We consider 8 crystals that contain oxygen. Their refractive index and mean nearest-neighbour distance were computed in the unnamed plane-wave code at the r2SCAN+D3(BJ) level and are listed below.

| crystal | structure | long-wavelength refractive index | mean nearest-neighbour distance (Å) |
|---|---|---|---|
| SrMgTi2O6 | Fm-3m | 2.366 | 2.0833 |
| AlSbO3 | R3m | 2.175 | 1.8864 |
| ZrGeO4 | I4_1/amd | 2.039 | 1.8039 |
| Sr2SiGeO6 | Fm-3m | 1.971 | 1.9845 |
| Mg2GeSnO6 | C2/m | 1.928 | 1.9731 |
| MgHfO3 | R-3 | 1.927 | 2.0277 |
| SrCa3Nb2O9 | P-3m1 | 1.925 | 2.0784 |
| Th2SiGeO8 | I-4m2 | 1.901 | 1.8054 |

Knowing the mean nearest-neighbour distance of a crystal in this table does not tell us much about its refractive index. We may divide the table into two groups. The 4 crystals that contain germanium have a mean refractive index of 1.960. The others have one of 2.098.